For 11 point defects in crystals that contain hafnium, unnamed-code calculations at the r2SCAN+D3(BJ)-ATM level give the change in volume per atom, gap between filled and empty levels and maximum atomic spin moment shown below.

| crystal | crystal structure | defect | change in volume (%) | gap between filled and empty levels (eV) | max. spin moment of an atom (μB) |
|---|---|---|---|---|---|
| ThHf2O6 | P-31m | 16.7% N | 2.126 | 1.5 | 0.66 |
| HfTi3O8 | Immm | V-doped, cell of 36 atoms | -0.471 | 0.4 | 0.79 |
| Zr3Hf3N4O6 | Cm | C-doped, cell of 32 atoms | 0.645 | 0.6 | 0.44 |
| HfSiO4 | I4_1/amd | 25% V | -2.582 | 1.1 | 0.98 |
| Hf3TiO8 | P-43m | Y-doped, cell of 48 atoms | 1.797 | 0.0 | 0.04 |
| HfNb3O6 | R-3 | La-doped, cell of 40 atoms | 2.741 | 0.2 | 0.12 |
| ZrHf2TiO8 | P-42m | Ta-doped, cell of 48 atoms | -0.448 | 0.3 | 0.35 |
| ZrHf3Se3S5 | Cm | V-doped, cell of 24 atoms | -2.123 | 0.0 | 1.27 |
| HfW2O8 | P-3m1 | Ta-doped, cell of 33 atoms | 0.293 | 0.0 | 0.59 |
| SrHfO3 | I4/mcm | K-doped, cell of 30 atoms | 0.813 | 0.0 | 0.08 |
| HfO2 | P4_2/nmc | V-doped, cell of 48 atoms | 0.186 | 0.8 | 0.82 |

A larger change in volume per atom tends to go with a smaller maximum atomic spin moment. Compare ThHf2O6 with 16.7% N with Ta-doped ZrHf2TiO8. With 2.126 %, ThHf2O6 with 16.7% N has the larger change in volume per atom (against -0.448 %), yet its maximum atomic spin moment of 0.66 μB is larger than the 0.35 μB of Ta-doped ZrHf2TiO8.